## Table: effective hole mass, effective electron mass and band gap for crystals that contain mercury

The table lists 9 crystals that contain mercury. For each, the effective hole mass, effective electron mass and band gap come from PBEsol calculations run in VASP 6.6.1.

```
crystal            hole mass (mₑ)  electron mass (mₑ)  band gap (eV)
Na2HgI4 (P-42m)               1.0                0.41          1.939
Mg4HgSe2S3 (R3m)              0.3                0.14          0.840
ZnCdHg10Te12 (P1)             0.5                0.38          0.326
MgCd4HgSe6 (Cm)               0.2                0.06          0.493
MgCd4HgSe3S3 (Cm)             0.2                0.08          0.680
HgPb3S4 (P3m1)                0.6                0.19          0.614
GaIn3Hg2Se8 (C2)              0.2                0.08          0.599
MgCd4HgS6 (Cm)                0.3                0.12          1.023
CaMg2Hg3O6 (C2/m)             1.3                0.47          2.091
```

Of the crystals in the table, CaMg2Hg3O6 has the largest effective electron mass, 0.47 mₑ, and MgCd4HgSe6 the smallest effective electron mass, 0.06 mₑ. On the whole, the effective hole mass is larger where the effective electron mass is larger. An exception is ZnCdHg10Te12: its effective electron mass is larger than that of HgPb3S4 (0.38 mₑ against 0.19 mₑ), yet its effective hole mass is smaller (0.5 mₑ against 0.6 mₑ). Of the crystals, 4 contain selenium. Their mean effective electron mass is 0.09 mₑ, that of the others 0.31 mₑ.